**Calculated mean nearest-neighbour distance and formation energy of crystals that contain titanium**

The table lists 17 crystals that contain titanium with their mean nearest-neighbour distance and formation energy, calculated with PBE in the unnamed plane-wave code. Unlike the other columns, the mean atomic mass is fixed by the formula.

```
crystal             mean nearest-neighbour distance (Å)  mean atomic mass (u)  formation energy (eV/atom)
TiTaAlC (P-6m2)                                  2.3287                  67.0                       -0.67
HfTiNb3Ru5 (Pm)                                  2.6738                 101.0                       -0.43
Zr3TiO8 (Pmm2)                                   1.9996                  37.5                       -3.24
Ti2IrMoSi4 (Pm)                                  2.4776                  62.0                       -0.51
Ti2Sn3O10 (Cmmm)                                 2.0025                  40.8                       -2.15
HfTi4Cr2N7 (R3m)                                 2.1164                  40.9                       -1.30
SrTi2PbO6 (Pmn2_1)                               2.1097                  48.7                       -2.71
TiTaN2 (P4/mmm)                                  2.1622                  64.2                       -1.31
Ti4NiPt3Si8 (Pm)                                 2.4425                  66.3                       -0.49
Ti2MoN3 (Immm)                                   2.1086                  39.0                       -1.20
Ca3TiBi2C (P-6m2)                                2.7563                  85.4                       -0.26
TiCu (P4/nmm)                                    2.6054                  55.7                       -0.15
TiSiO4 (P4_122)                                  1.6858                  23.3                       -2.89
Ti4Mo4C5 (Cm)                                    2.0949                  48.9                       -0.52
Ti3WC4 (R-3m)                                    2.1641                  46.9                       -0.70
TiAl2Ni (Heusler)                                2.6421                  40.1                       -0.32
BaTi2PbO6 (Imm2)                                 2.0167                  53.6                       -2.70
```

- Of all entries, the formation energy is highest for TiCu, at -0.15 eV/atom, and lowest for Zr3TiO8, at -3.24 eV/atom.
- A tendency is seen for the mean nearest-neighbour distance to be larger in crystals whose formation energy is higher.
- An exception is Ti4Mo4C5: its formation energy is higher than that of TiTaN2 (-0.52 eV/atom against -1.31 eV/atom), yet its mean nearest-neighbour distance is smaller (2.0949 Å against 2.1622 Å).
- Averaged over the 5 crystals that contain oxygen, the formation energy is -2.74 eV/atom. Over the remaining crystals it is -0.66 eV/atom.